**Table of minimum direct gaps for crystals that contain fluorine**

This table lists the minimum direct gaps of 7 crystals that contain fluorine, as calculated with rev-vdW-DF2 in Quantum ESPRESSO. Unlike the other columns, the mean atomic mass comes directly from the formula.

| crystal | minimum direct gap (eV) | mean atomic mass (u) |
|---|---|---|
| TlF (Pbcm) | 2.919 | 112 |
| HgF (I4/mmm) | 2.453 | 110 |
| SiSnS2F2 (Pmn2_1) | 1.748 | 41 |
| GeF2 (rutile) | 3.079 | 37 |
| GeF2 (fluorite) | 4.189 | 37 |
| KZnF3 (cubic perovskite) | 5.390 | 32 |
| KScH2F2 (R3m) | 3.428 | 21 |

Crystals with a larger minimum direct gap mostly have a lower mean atomic mass. Compared with SiSnS2F2, TlF has the larger minimum direct gap (2.919 eV against 1.748 eV), yet its mean atomic mass, at 112 u against 41 u, is higher. The largest minimum direct gap in the table belongs to KZnF3 (5.390 eV), the smallest to SiSnS2F2 (1.748 eV).